Using SIESTA 5.4.2 with PBE, we computed the change in volume per atom, distance to the site's neighbours and gap between filled and empty levels of 6 point defects in crystals that contain calcium, and the table reports the results.

| crystal | crystal structure | defect | change in volume (%) | mean distance to neighbours (Å) | gap between filled and empty levels (eV) |
|---|---|---|---|---|---|
| K2CaC2O6 | R-3m | 25% Sr | -4.511 | 2.75 | 0.67 |
| SrCa2MgPb2 | Pmn2_1 | 12.5% Ga | -0.881 | 3.11 | 0.00 |
| Rb2Ca2SbAs | P4mm | 25% Ba, +1.5% biaxial strain in the (001) plane | -0.214 | 4.07 | 0.00 |
| CaCdF4 | Pmmn | Ag-doped, cell of 24 atoms | 0.380 | 2.41 | 0.21 |
| Ca4P2O | I4/mmm | N-doped, cell of 35 atoms | 0.600 | 2.27 | 0.00 |
| CaF2 | fluorite | Si-doped, cell of 24 atoms | 1.288 | 2.44 | 4.80 |

For these crystals, knowing the gap between filled and empty levels says little about the distance to the site's neighbours.